## Computed band gaps of crystals of space group P3m1

Calculations with LDA in FLEUR MaX-R8.1 supply the band gaps of 9 crystals of space group P3m1, and the table collects the results. Before these calculations, the crystal structures had been relaxed with a different method, namely PBEsol. While the other values are calculated, the mean atomic mass simply follows from the chemical formula of each crystal.

```
crystal,mean atomic mass (u),band gap (eV)
AgIrRuMo,124.3,0.0
Cd2TeSe,107.8,0.0
Si2Ge3Sn3,78.8,0.0
CoNiPt,104.2,0.0
Al2SbAs,62.7,0.2
LuZnAgP2,82.0,0.3
GaBPN,31.4,0.5
Zn3CdS4,54.6,1.4
AlGa5N6,38.3,2.2
```

Crystals with a higher mean atomic mass tend to have a smaller band gap, although this is a tendency rather than a strict rule. A counterexample is provided by LuZnAgP2, whose mean atomic mass of 82.0 u is higher than the 78.8 u of Si2Ge3Sn3, while its band gap (0.3 eV) is nevertheless larger than the 0.0 eV of Si2Ge3Sn3.